The table lists the mean nearest-neighbour distance, formation energy and density of 17 crystals of space group P-6, calculated with LDA in VASP 6.6.1. The mean atomic mass follows directly from the formula and is not a calculated value.

```
crystal,mean nearest-neighbour distance (Å),formation energy (eV/atom),mean atomic mass (u),density (g/cm³)
Al3P3N8,1.654,-1.0622,20.42,3.203
Hf3Si3N8,1.817,-1.4710,52.27,6.607
Nb3Al3N8,1.859,-1.2240,33.69,4.107
TaVN2,1.963,-1.4880,64.98,10.626
TaCrC2,1.994,0.1241,64.24,10.505
Ta2RuN3,2.038,-0.7326,84.17,12.814
TaMoN2,2.044,-1.1280,76.23,11.703
TaWN2,2.046,-1.0404,98.20,14.956
Nb5VN6,2.051,-1.5169,49.96,7.755
TaNb4VN6,2.053,-1.5166,57.30,8.888
Ta5VN6,2.053,-1.5205,86.64,13.402
Ta2WN3,2.058,-1.1405,97.96,14.900
HfTa2N3,2.078,-1.7363,97.07,14.085
Pd3W3SiGe2,2.446,-0.0720,116.01,13.289
Hf3Co3Si2Ge,2.472,-0.8466,93.45,11.167
Hf2Ru2AsP,2.507,-0.9951,110.84,12.278
Zr2Ru2AsP,2.530,-1.0540,81.75,8.869
```

At 2.530 Å, the mean nearest-neighbour distance of Zr2Ru2AsP is the largest. At 1.654 Å, that of Al3P3N8 is the smallest. As a tendency, the mean nearest-neighbour distance is larger where the mean atomic mass is higher. The tendency does not hold for TaWN2 against Zr2Ru2AsP. With a mean atomic mass of 98.20 u against 81.75 u, TaWN2 still has a mean nearest-neighbour distance of 2.046 Å, which is smaller than the 2.530 Å of Zr2Ru2AsP. Densities from LDA are usually slightly too high, since its volumes are usually slightly smaller than measured.